The table lists band gap, Young's modulus and Poisson's ratio for 7 crystals of three elements. All values were calculated with LDA in SIESTA.

```json
[
  {"crystal": "HfTaGe2", "structure": "P4/mmm", "band gap (eV)": 0.000, "Young's modulus (GPa)": 175.13, "Poisson's ratio": 0.31},
  {"crystal": "Al2BiAs", "structure": "P-4m2", "band gap (eV)": 0.153, "Young's modulus (GPa)": 78.02, "Poisson's ratio": 0.27},
  {"crystal": "Sc2CN", "structure": "R-3m", "band gap (eV)": 0.000, "Young's modulus (GPa)": 267.58, "Poisson's ratio": 0.27},
  {"crystal": "ZrPbN2", "structure": "R-3m", "band gap (eV)": 0.239, "Young's modulus (GPa)": 266.22, "Poisson's ratio": 0.24},
  {"crystal": "Sc2Te2Se", "structure": "R-3m", "band gap (eV)": 0.000, "Young's modulus (GPa)": 67.65, "Poisson's ratio": 0.22},
  {"crystal": "Sc3InN4", "structure": "Pm-3m", "band gap (eV)": 0.318, "Young's modulus (GPa)": 364.57, "Poisson's ratio": 0.22},
  {"crystal": "Li12Bi3Sb", "structure": "Pm-3m", "band gap (eV)": 0.392, "Young's modulus (GPa)": 66.29, "Poisson's ratio": 0.18}
]
```

The Poisson's ratio and the band gap tend to move in opposite directions in this table. One exception is Al2BiAs. Its Poisson's ratio of 0.27 exceeds the 0.22 of Sc2Te2Se. Its band gap, 0.153 eV, is nevertheless larger than the 0.000 eV of Sc2Te2Se.